# Current results on density, band gap and volume per atom for crystals of space group C2/c that contain germanium

I have now computed density, band gap and volume per atom for 9 crystals of space group C2/c that contain germanium with PBEsol, running GPAW 26.7.0, and the results are collected in the following table.

| crystal | density (g/cm³) | band gap (eV) | volume per atom (Å³) |
|---|---|---|---|
| Ni5Ge3 | 8.8 | 0.000 | 12.009 |
| GeSn3 | 7.2 | 0.000 | 24.664 |
| ZrSiGe | 6.3 | 0.000 | 16.892 |
| TiSiGe | 5.6 | 0.000 | 14.676 |
| Ge2SnO6 | 4.9 | 2.179 | 13.459 |
| SiGe2 | 4.4 | 0.399 | 21.910 |
| TiGe2O6 | 4.1 | 3.167 | 13.028 |
| Al2Ge2O7 | 4.0 | 3.381 | 11.697 |
| SiGe | 3.9 | 0.430 | 21.444 |

The mean band gap differs between the two groups, at 2.909 eV for the 3 crystals that contain oxygen and 0.138 eV for all others. I see a general tendency for a larger band gap to go with a lower density. The trend fails for TiGe2O6 and SiGe. TiGe2O6 leads in band gap, 3.167 eV to 0.430 eV, and yet its density of 4.1 g/cm³ is higher than the 3.9 g/cm³ of SiGe.

With PBEsol, calculated band gaps usually come out smaller than the measured values.